This covers 15 crystals of space group Pmm2. For each one the table gives volume per atom, minimum optical phonon frequency and density, calculated with SevenNet-0 in SevenNet 0.13.0.

```json
[
  {"crystal": "BaHf2PbO6", "volume per atom (Å³)": 14.734, "min. optical phonon at Γ (cm⁻¹)": 34.8, "density (g/cm³)": 8.99},
  {"crystal": "GaInSbP", "volume per atom (Å³)": 28.013, "min. optical phonon at Γ (cm⁻¹)": 63.2, "density (g/cm³)": 5.00},
  {"crystal": "AlGa2InSb4", "volume per atom (Å³)": 31.702, "min. optical phonon at Γ (cm⁻¹)": 40.6, "density (g/cm³)": 5.03},
  {"crystal": "Mg2HfTiO6", "volume per atom (Å³)": 13.592, "min. optical phonon at Γ (cm⁻¹)": -62.1, "density (g/cm³)": 4.53},
  {"crystal": "MnFeCo2Ni4", "volume per atom (Å³)": 11.195, "min. optical phonon at Γ (cm⁻¹)": 115.2, "density (g/cm³)": 8.59},
  {"crystal": "CaHf2PbO6", "volume per atom (Å³)": 14.293, "min. optical phonon at Γ (cm⁻¹)": -111.5, "density (g/cm³)": 8.14},
  {"crystal": "ErZrHf2", "volume per atom (Å³)": 24.301, "min. optical phonon at Γ (cm⁻¹)": 36.0, "density (g/cm³)": 10.51},
  {"crystal": "CaTi2PbO6", "volume per atom (Å³)": 13.730, "min. optical phonon at Γ (cm⁻¹)": 76.3, "density (g/cm³)": 5.31},
  {"crystal": "TiNbCo2", "volume per atom (Å³)": 13.895, "min. optical phonon at Γ (cm⁻¹)": 33.2, "density (g/cm³)": 7.73},
  {"crystal": "ScAlAsP", "volume per atom (Å³)": 24.743, "min. optical phonon at Γ (cm⁻¹)": 97.7, "density (g/cm³)": 2.98},
  {"crystal": "TiRuPb2O6", "volume per atom (Å³)": 12.816, "min. optical phonon at Γ (cm⁻¹)": 14.1, "density (g/cm³)": 8.54},
  {"crystal": "KLaZr2O6", "volume per atom (Å³)": 14.788, "min. optical phonon at Γ (cm⁻¹)": 40.8, "density (g/cm³)": 5.13},
  {"crystal": "PtIrWMo", "volume per atom (Å³)": 15.393, "min. optical phonon at Γ (cm⁻¹)": 56.2, "density (g/cm³)": 17.99},
  {"crystal": "CaZr2PbO6", "volume per atom (Å³)": 14.947, "min. optical phonon at Γ (cm⁻¹)": -109.7, "density (g/cm³)": 5.84},
  {"crystal": "Al3BSb2As2", "volume per atom (Å³)": 23.351, "min. optical phonon at Γ (cm⁻¹)": 57.8, "density (g/cm³)": 4.31}
]
```

Sorting by minimum optical phonon frequency doesn't put the volumes per atom in any clear order. In the phonon table, a negative frequency stands for an imaginary one. It means the structure is not stable in this form.